# Films that contain magnesium: band gap and mean nearest-neighbour distance

Here are band gap and mean nearest-neighbour distance for 9 films that contain magnesium. None of these are measured. They were calculated with PBE in Quantum ESPRESSO.

<table>
<tr><th>crystal</th><th>crystal structure</th><th>film</th><th>band gap (eV)</th><th>mean nearest-neighbour distance (Å)</th></tr>
<tr><td>MgSiN2(010)</td><td>Pna2_1</td><td>13.0 Å</td><td>2.97</td><td>1.81</td></tr>
<tr><td>MgZn4Se4S(11-20)</td><td>R3m</td><td>6.1 Å</td><td>2.13</td><td>2.41</td></tr>
<tr><td>Mg5ZnO6(100)</td><td>C2/m</td><td>13.6 Å</td><td>1.68</td><td>2.08</td></tr>
<tr><td>Mg2Cd3O5(110)</td><td>–</td><td>8 Å, Mg at the surface</td><td>0.00</td><td>2.17</td></tr>
<tr><td>Mg2Pb(111)</td><td>antifluorite</td><td>4.0 Å</td><td>0.00</td><td>2.94</td></tr>
<tr><td>Mg2MnAu(0001)</td><td>–</td><td>8 Å, Mn at the surface</td><td>0.00</td><td>2.71</td></tr>
<tr><td>LiMg2(0001)</td><td>P6_3/mmc</td><td>15.1 Å</td><td>0.00</td><td>3.09</td></tr>
<tr><td>MgCuAs(001)</td><td>P4/nmm</td><td>6.3 Å</td><td>0.00</td><td>2.68</td></tr>
<tr><td>Mg6SiGe2(100)</td><td>Immm</td><td>6.8 Å</td><td>0.00</td><td>2.73</td></tr>
</table>

As a rule, a larger mean nearest-neighbour distance comes with a smaller band gap. The rule is not strict. The tendency does not hold for MgZn4Se4S(11-20) and Mg5ZnO6(100). The mean nearest-neighbour distance is 2.41 Å for MgZn4Se4S(11-20) and 2.08 Å for Mg5ZnO6(100). The band gap is 2.13 eV for MgZn4Se4S(11-20) and 1.68 eV for Mg5ZnO6(100), so larger for MgZn4Se4S(11-20). The largest mean nearest-neighbour distance in the table belongs to LiMg2(0001). The smallest belongs to MgSiN2(010).